Using LDA+U in VASP, we computed the band gaps of 12 crystals that contain germanium. The table summarizes what came out. Keep in mind that the geometries come from an earlier relaxation with PBEsol. Note for newcomers: the mean atomic mass column comes from the chemical formula, not from the calculations.

| crystal | mean atomic mass (u) | band gap (eV) |
|---|---|---|
| GeTeO4 (Cmmm) | 44 | 0.5 |
| TiGeO4 (I4_1/a) | 31 | 3.0 |
| Ag6WGeS8 (Pm) | 73 | 0.7 |
| Ag6MoGeS8 (Pm) | 67 | 0.5 |
| MgGeO3 (C2/c) | 29 | 2.5 |
| ZnGeO3 (R3c) | 37 | 2.0 |
| CrAg6GeS8 (Pm) | 64 | 0.3 |
| GdYGe2 (Amm2) | 98 | 0.0 |
| MgZnGe2O6 (C2/c) | 33 | 2.4 |
| Mg3ZnGe4O12 (C2) | 31 | 2.4 |
| MgZn3Ge4O12 (C2) | 35 | 2.2 |
| ZnGeO3 (C2/c) | 37 | 2.1 |

Sorting by band gap and by mean atomic mass gives broadly opposite orders, since crystals with a larger band gap tend to have a lower mean atomic mass. A counterexample: Ag6WGeS8 (band gap 0.7 eV, mean atomic mass 73 u) and CrAg6GeS8 (band gap 0.3 eV, mean atomic mass 64 u). The band gap of Ag6WGeS8 is larger, yet its mean atomic mass is higher. The mean band gap is 2.1 eV among the 8 crystals that contain oxygen and 0.4 eV among those that do not.